Here we compare 16 crystals that contain oxygen. We calculate their band gap, formation energy and volume per atom with PBE, using ABINIT.

| crystal | structure | band gap (eV) | formation energy (eV/atom) | volume per atom (Å³) |
|---|---|---|---|---|
| Li6BrClO2 | P4/mmm | 4.613 | −1.78 | 12.20 |
| LuScAl2O6 | P-3m1 | 3.879 | −3.21 | 11.05 |
| HfO2 | fluorite | 3.827 | −3.39 | 10.94 |
| ZrO2 | P2_1/c | 3.633 | −3.39 | 12.00 |
| NaInSi2O6 | C2/c | 3.507 | −2.35 | 12.11 |
| Zr2TiSnO8 | I-4m2 | 3.357 | −2.69 | 13.05 |
| BaSrH3NO6 | P-6 | 2.938 | −1.54 | 12.62 |
| KLi2AuO2 | I4mm | 2.683 | −1.23 | 14.92 |
| KNbO3 | R3m | 2.477 | −2.52 | 13.39 |
| LiInO2 | R-3m | 2.231 | −1.67 | 11.31 |
| Cs6IClO2 | P-6m2 | 1.694 | −1.35 | 41.27 |
| SrSnO3 | Imma | 1.588 | −2.16 | 13.71 |
| Mg2Te3C2O3 | C2 | 1.221 | −0.73 | 24.40 |
| LiBiO3 | C2/c | 0.933 | −1.12 | 14.25 |
| MgZnCdO3 | Imm2 | 0.805 | −1.65 | 13.64 |
| Na2NiO2 | Immm | 0.487 | −1.15 | 12.65 |

On the whole, the crystals with the larger band gap have the lower formation energy. Compare Li6BrClO2 and Zr2TiSnO8. The band gap of Li6BrClO2 is larger, 4.613 eV against 3.357 eV, but its formation energy is higher: −1.78 eV/atom against −2.69 eV/atom.

As a rule, PBE slightly overestimates volumes, which makes the densities slightly too low.